Calculated band gap, formation energy, volume per atom and density of crystals that contain caesium

For 8 crystals that contain caesium, the band gap, formation energy, volume per atom and density were calculated in Quantum ESPRESSO with WC. The results are tabulated here.

```
crystal    structure  band gap (eV)  formation energy (eV/atom)  volume per atom (Å³)  density (g/cm³)
Cs2TaNbO6      Fm-3m          1.535                     -2.4278                13.742              7.7
CsPbI3          Pnma          2.360                     -1.1966                43.768              5.5
Cs2NaAgF6      Fm-3m          0.000                     -2.1305                17.265              4.9
Cs2RbAgF6      Fm-3m          0.000                     -2.1122                20.546              4.6
Cs2KAgF6       Fm-3m          0.000                     -2.1337                19.373              4.5
CsTlSnCl6      F-43m          2.417                     -1.3040                28.604              4.3
CsK2Bi       Heusler          0.485                     -0.4030                41.306              4.2
CsK2Sb       Heusler          1.064                     -0.4262                39.139              3.5
```

A higher formation energy mostly goes with a lower density in this table. Compare CsPbI3 and Cs2KAgF6: formation energy -1.1966 eV/atom against -2.1337 eV/atom, density 5.5 g/cm³ against 4.5 g/cm³. Despite the higher formation energy, CsPbI3 has the higher density.

Of all entries, Cs2TaNbO6 shows the highest density (7.7 g/cm³) and CsK2Sb the lowest density (3.5 g/cm³). Along Cs2NaAgF6 4.9 g/cm³, Cs2KAgF6 4.5 g/cm³, Cs2RbAgF6 4.6 g/cm³, one element moves down its group, and the density goes up at some steps and down at others. Mean density: 4.1 g/cm³ for the 3 crystals that contain potassium, 5.4 g/cm³ for the rest.